## Effective hole mass and band gap of crystals that contain yttrium

The effective hole mass and band gap shown here for 18 crystals that contain yttrium were obtained by calculation, with r2SCAN as the method and GPAW 26.7.0 as the program. The geometry of each crystal comes from an earlier relaxation with PBEsol.

```
crystal               structure  hole mass (mₑ)  band gap (eV)
YTlTe2                     R-3m             0.2          0.601
Y3Sc2InN6                  P2/m             0.5          0.965
YScGaN3                    P3m1             0.7          1.192
CsYTe2                     R-3m             0.4          1.533
KYTe2                      R-3m             0.4          1.562
YPS4                        I-4             0.6          1.805
YGa4BN6                    P3m1             1.1          1.958
CaY2Se4                  spinel             0.7          2.549
YTaO4                     I-4m2             2.8          3.063
YVO4                     I4_1/a             2.2          3.122
Y2AlGa3In2O12                R3             1.9          3.311
YAl2InO6                  P-3m1             1.7          3.326
YAlO3          cubic perovskite             0.8          3.412
Y2Al3GaIn2O12                R3             1.8          3.912
YTaSiGeO8                 I-4m2             2.5          3.986
Y3TaO7                   C222_1             1.9          4.010
YAlO3                  P6_3/mmc             1.2          4.426
LaYH2O4                      Pm             2.2          4.492
```

The band gap and the effective hole mass tend to move together. A larger band gap usually comes with a larger effective hole mass, but not in every case. YAlO3 (P6_3/mmc) does not fit this tendency: its band gap is larger than that of YTaO4 (4.426 eV against 3.063 eV), yet its effective hole mass is smaller (1.2 mₑ against 2.8 mₑ). Among the crystals, 10 contain oxygen. Their mean effective hole mass is 1.9 mₑ, whereas that of the others is 0.6 mₑ.